Given: the work function and density of states near the Fermi level of 12 films that contain gold, as calculated with r2SCAN in VASP. A separate method, PBE, was used to relax the structures first.

```
crystal         crystal structure                     film  work function (eV)  DOS within 0.2 eV of the Fermi level (states/eV per atom)
Li2NiAuO4(100)              I-4m2                    6.5 Å                4.92                                                      0.305
InAu(110)                  P4/mmm                   13.4 Å                4.33                                                      0.312
Au3Sn8Sb4(001)                  –  10 Å, Sb at the surface                4.25                                                      0.357
AuSb2(001)                   Pa-3                   10.2 Å                4.38                                                      0.370
Au3Sn8Pb4(001)                  –  10 Å, Pb at the surface                3.99                                                      0.458
AgAu2Pd(11-20)              P-6m2                    7.2 Å                4.74                                                      0.489
LuInAu2(110)              Heusler                    4.9 Å                4.13                                                      0.541
LuAu(110)               CsCl type                   20.0 Å                3.66                                                      0.544
ScGaAu(11-20)              P6_3mc                    8.9 Å                4.41                                                      0.602
In4CoAu(11-20)               R-3m                    6.8 Å                4.34                                                      0.650
NiAuSn2(11-20)              P-3m1                    8.4 Å                4.61                                                      0.681
ScAu2(001)                 I4/mmm                    4.4 Å                4.56                                                      0.734
```

Of these, ScAu2(001) has the highest density of states near the Fermi level (0.734 states/eV per atom) and Li2NiAuO4(100) the lowest density of states near the Fermi level (0.305 states/eV per atom). Across this table, density of states near the Fermi level and work function vary without a clear connection.